The table below lists the volume per atom and maximum zone-centre phonon frequency without LO shift of 8 crystals that contain nickel, calculated with LDA in Quantum ESPRESSO.

| crystal | structure | volume per atom (Å³) | max. phonon at Γ, no LO shift (cm⁻¹) |
|---|---|---|---|
| NiPt2 | fluorite | 14.83 | 289.7 |
| NiSi2 | fluorite | 12.74 | 334.8 |
| Hf2Ni | antifluorite | 18.56 | 192.0 |
| Fe2Ni | I4/mmm | 10.44 | 317.1 |
| ScNiSb | half-Heusler | 17.74 | 254.2 |
| ScNiAs | half-Heusler | 15.45 | 278.1 |
| AlNi | CsCl type | 11.37 | 309.5 |
| NiCu2 | fluorite | 12.53 | 285.2 |

Crystals with a higher maximum zone-centre phonon frequency without LO shift tend to have a smaller volume per atom. The trend does not hold for every pair. NiSi2 has the higher maximum zone-centre phonon frequency without LO shift (334.8 cm⁻¹ against 309.5 cm⁻¹), yet its volume per atom is larger than that of AlNi (12.74 Å³ against 11.37 Å³).